This page collects calculated outward shift of the neighbours, maximum gap near the Fermi level and defect formation energy for 7 carbon vacancies. The calculations used PBEsol as implemented in the unnamed plane-wave code.

```
crystal  crystal structure                                                                                      defect  mean outward shift of neighbours (Å)  max. gap near the Fermi level (eV)  defect formation energy (eV)
ZnCO3                 R-3c                                                                 C vacancy, cell of 39 atoms                                 -0.01                                 2.3                           9.8
C                  diamond                                                                 C vacancy, cell of 53 atoms                                  0.12                                 2.0                           6.2
GeC3                 P-4m2                                                   C vacancy (next to 2 C), cell of 31 atoms                                  0.32                                 0.3                          -0.5
Si2C3                  R3m                                                   C vacancy (site 1 of 6), cell of 39 atoms                                  0.01                                 0.2                           3.4
BC2N                P222_1  C vacancy (next to 2 C and 2 N), −0.8% biaxial strain in the (010) plane, cell of 63 atoms                                  0.14                                 1.4                           4.8
ZrSiC2                P3m1                                         C vacancy (next to 1 Si and 3 Zr), cell of 31 atoms                                 -0.09                                 0.5                           1.0
HfSi4C5                I-4                                                  C vacancy (next to 4 Si), cell of 39 atoms                                  0.11                                 1.0                           3.5
```

The largest outward shift of the neighbours in the table belongs to the C vacancy in GeC3 (0.32 Å), the smallest to the C vacancy in ZrSiC2 (-0.09 Å). No clear trend connects the outward shift of the neighbours with the defect formation energy here. Crystals that contain silicon (3 of them) average 0.01 Å in outward shift of the neighbours, compared with 0.14 Å for the remaining entries.

Defect energies are given for neutral defects, with atoms exchanged with the pure elements.